## Crystals of three elements: minimum direct gap and effective hole mass

Values of minimum direct gap and effective hole mass for 10 crystals of three elements follow. They were calculated with TASK in GPAW. The structures used here were relaxed with PBE+D3(BJ) in advance. Mean atomic masses follow from the formulas, not from the calculations.

```
crystal,structure,minimum direct gap (eV),hole mass (mₑ),mean atomic mass (u)
AlInS3,Cm,3.0,0.828,48
TiAsCl,P3m1,1.3,2.780,53
TiPtS4,P2/m,0.7,0.519,62
ZrPtS4,P2/m,1.2,0.566,69
Ga8Se7S,P3m1,2.0,0.369,71
PtSnS4,P2/m,1.5,0.584,74
HfPtS4,P2/m,1.3,0.619,84
MoTeS,R3m,1.7,0.764,85
WTeS,R3m,1.8,0.698,114
W4TeSe7,Cm,1.4,0.786,118
```

These entries show no clear dependence of the effective hole mass on the minimum direct gap.